**Band gap and density of crystals that contain cadmium**

The table holds 8 crystals that contain cadmium with their band gap and density, all calculated with PBEsol using VASP.

```
crystal	band gap (eV)	density (g/cm³)
Cd4PtRh (I4/mmm)	0.00	9.9
Cd2Hg8TeSeS8 (Pm)	0.00	7.2
Cd4SO3 (P-43m)	0.00	6.1
CdAg2SnTe2Se2 (C2)	0.00	6.0
MgCd3Te4 (Pm)	1.03	5.3
Cd2GeSnP4 (I-4)	0.60	4.7
NaCd (CsCl type)	0.00	4.5
Mg4ZnCdO6 (P1)	1.94	4.1
```

The density of Cd4PtRh, 9.9 g/cm³, is the highest density here, while that of Mg4ZnCdO6, 4.1 g/cm³, is the lowest density. Where the density is higher, the band gap is usually smaller. The rule is not strict. One exception is MgCd3Te4: its density is higher than that of NaCd (5.3 g/cm³ against 4.5 g/cm³), yet its band gap is larger (1.03 eV against 0.00 eV).

Measured band gaps are usually larger than what PBEsol gives.